Using the chgnet package at the CHGNet 0.3.0 level, we have calculated the Debye temperature and estimated Vickers hardness of 6 crystals of three elements, and the table below sets them side by side.

```
crystal,elastic Debye temperature (K),estimated Vickers hardness (GPa)
Si3GeC4 (P-43m),537.85,7.45
Ga4Sb3As (P-43m),124.34,1.00
Al3InP4 (P-43m),256.99,2.08
GaInN2 (Pmn2_1),362.01,6.50
SiGe3C4 (P-43m),390.11,5.37
AlIn3P4 (P-43m),157.20,1.16
```

Of the crystals in the table, Si3GeC4 has the highest Debye temperature, 537.85 K, and Ga4Sb3As the lowest, 124.34 K. On the whole, crystals with a higher Debye temperature also tend to have a higher estimated Vickers hardness, although the trend is not without exceptions. The tendency does not hold for SiGe3C4 and GaInN2. With a higher Debye temperature (390.11 K against 362.01 K), SiGe3C4 still has a lower estimated Vickers hardness (5.37 GPa against 6.50 GPa).